The table lists the formation energy and density of states near the Fermi level of 6 crystals of space group Pmn2_1 that contain silicon, calculated with PBE in CP2K 2026.2.

| crystal | formation energy (eV/atom) | DOS within 0.2 eV of the Fermi level (states/eV per atom) |
|---|---|---|
| TiMoSi2 | -0.496 | 0.5 |
| CoPtSi2 | -0.603 | 0.2 |
| ZrCoSi2 | -0.604 | 0.5 |
| Si3C | 0.147 | 0.1 |
| Sc2SiPb | -0.479 | 0.6 |
| PtIrSiGe | -0.528 | 0.1 |

The formation energy barely differs between CoPtSi2 (-0.603 eV/atom) and ZrCoSi2 (-0.604 eV/atom), while the density of states near the Fermi level does: 0.2 states/eV per atom against 0.5 states/eV per atom. Sorting by the formation energy leaves the density of states near the Fermi level without a clear pattern.